# The band gaps of crystals that contain magnesium

For 10 crystals that contain magnesium, the band gaps come from calculations with WC in GPAW 26.7.0. The table collects them. Before these calculations, the structures had been relaxed with PBE. The mean atomic mass column is not computed. It is fixed by the chemical formula.

| crystal | structure | mean atomic mass (u) | band gap (eV) |
|---|---|---|---|
| MgAgP | Pnma | 54.4 | 0.000 |
| MgZn | Pmmn | 44.8 | 0.000 |
| CaMgV2P4 | P4/mmm | 36.3 | 0.000 |
| Mg2InAu | Pmm2 | 90.1 | 0.000 |
| Mg2Zn | C2/c | 38.0 | 0.000 |
| Y4MgZnSe8 | F-43m | 76.9 | 0.614 |
| MgZn2CdO4 | Pm | 41.4 | 0.668 |
| MgZn3O4 | Amm2 | 35.6 | 1.145 |
| MgZrO3 | Cm | 32.7 | 2.969 |
| MgSiO3 | R3c | 20.1 | 5.048 |

As a tendency, the band gap is smaller in crystals whose mean atomic mass is higher. Compare Y4MgZnSe8 with CaMgV2P4. The mean atomic mass is 76.9 u for Y4MgZnSe8 and 36.3 u for CaMgV2P4. The band gap is 0.614 eV for Y4MgZnSe8 and 0.000 eV for CaMgV2P4, so it is larger for the crystal with the higher mean atomic mass. Of the crystals in the table, 4 contain oxygen. They average 2.458 eV in band gap. The remaining crystals average 0.102 eV.

WC usually gives band gaps that are smaller than measured values. These calculations do not show whether all of these crystals can be made. Some exist only on paper.